## Calculated band gap, mean nearest-neighbour distance and density of crystals of space group Cm that contain iodine

This table covers 8 crystals of space group Cm that contain iodine. For each one it gives the band gap, mean nearest-neighbour distance and density. We calculated these with rev-vdW-DF2, using VASP.

```json
[
  {"crystal": "In4Se2SI", "band gap (eV)": 0.0, "mean nearest-neighbour distance (Å)": 2.8215, "density (g/cm³)": 5.5},
  {"crystal": "ICl3F12", "band gap (eV)": 1.4, "mean nearest-neighbour distance (Å)": 1.7875, "density (g/cm³)": 3.1},
  {"crystal": "CrFeI4", "band gap (eV)": 0.0, "mean nearest-neighbour distance (Å)": 2.7858, "density (g/cm³)": 5.5},
  {"crystal": "Cd2Si2P3I3", "band gap (eV)": 0.0, "mean nearest-neighbour distance (Å)": 2.5958, "density (g/cm³)": 5.0},
  {"crystal": "CdSnIBr3", "band gap (eV)": 2.0, "mean nearest-neighbour distance (Å)": 2.8687, "density (g/cm³)": 5.0},
  {"crystal": "Cd2Si2As3I3", "band gap (eV)": 0.0, "mean nearest-neighbour distance (Å)": 2.6831, "density (g/cm³)": 5.5},
  {"crystal": "Cd2Si2Sb3I3", "band gap (eV)": 0.0, "mean nearest-neighbour distance (Å)": 2.8185, "density (g/cm³)": 5.8},
  {"crystal": "IClF6", "band gap (eV)": 1.3, "mean nearest-neighbour distance (Å)": 1.8732, "density (g/cm³)": 3.6}
]
```

There is a trend in the table. Crystals with a larger band gap tend to have a lower density. CdSnIBr3 and IClF6 go against this trend. The band gap of CdSnIBr3 is larger (2.0 eV against 1.3 eV). But its density is higher (5.0 g/cm³ against 3.6 g/cm³).